For 11 crystals of space group C222 I calculated formation energy, density and minimum optical phonon frequency with MACE-MPA-0. The runs were done in MACE 0.3.16, and the results are in the table. The average atomic mass column is taken from the chemical formula, not computed.

| crystal | formation energy (eV/atom) | density (g/cm³) | mean atomic mass (u) | min. optical phonon at Γ (cm⁻¹) |
|---|---|---|---|---|
| Ti2CO6 | −2.443 | 2.475 | 22.6 | −98.5 |
| Ge2CO6 | −1.395 | 3.491 | 28.1 | −168.1 |
| Zr4Ta4SiCN4 | −0.846 | 10.054 | 84.6 | −27.7 |
| ScGe2Sb3Se8 | −0.395 | 5.420 | 84.8 | −101.5 |
| InGe2Sb3Se8 | −0.204 | 5.673 | 89.8 | −93.7 |
| Ge2BiSb3Se8 | −0.179 | 5.924 | 96.5 | −108.1 |
| Ge2BiSb3S8 | −0.157 | 4.832 | 69.7 | −173.9 |
| TiAl8Au3 | −0.153 | 6.619 | 71.2 | −47.9 |
| Ge2BiSb3Te8 | −0.060 | 6.322 | 124.3 | −87.3 |
| CuAuSn8 | −0.023 | 7.904 | 121.0 | 19.4 |
| CuSn8Sb | 0.058 | 6.976 | 113.5 | 15.1 |

As a rule, density and minimum optical phonon frequency go up together here: a higher density mostly comes with a higher minimum optical phonon frequency. Compare Ge2BiSb3Se8 with Ti2CO6: density 5.924 g/cm³ against 2.475 g/cm³, so Ge2BiSb3Se8 has the higher density. Its minimum optical phonon frequency, −108.1 cm⁻¹, is still lower than the −98.5 cm⁻¹ of Ti2CO6. The highest minimum optical phonon frequency in the table belongs to CuAuSn8 (19.4 cm⁻¹), the lowest to Ge2BiSb3S8 (−173.9 cm⁻¹). In this table an imaginary frequency is listed as a negative number. Any such entry shows that the structure, as given, is not stable.